Table of band gaps: crystals of space group P1

For this sheet I ran PBEsol+D3(BJ) calculations in SIESTA on 6 crystals of space group P1. The table gives the resulting band gaps. The structures used here had already been relaxed with PBEsol. The column of mean atomic mass needs no calculation, since the formula determines it.

| crystal | mean atomic mass (u) | band gap (eV) |
|---|---|---|
| AlGaInAs3 | 72.72 | 0.71 |
| Li4H4SeSO10 | 15.14 | 4.25 |
| AlGaIn2N4 | 47.80 | 0.66 |
| SiGeN2O | 28.95 | 3.91 |
| AlGa2In3As6 | 80.03 | 0.28 |
| Al3Ga2InAs6 | 65.40 | 1.08 |

In this table Li4H4SeSO10 has the largest band gap, 4.25 eV, and AlGa2In3As6 the smallest, 0.28 eV. The band gap and the mean atomic mass tend to move in opposite directions: where the band gap is larger, the mean atomic mass is mostly lower.

I note an exception in AlGaInAs3 and AlGaIn2N4: AlGaInAs3 has the larger band gap (0.71 eV, against 0.66 eV for AlGaIn2N4), while its mean atomic mass of 72.72 u is higher than the 47.80 u of AlGaIn2N4. The mean band gap is 0.69 eV among the 3 crystals that contain arsenic and 2.94 eV among the others.

The band gaps here come from PBEsol+D3(BJ), which usually gives smaller values than measurement.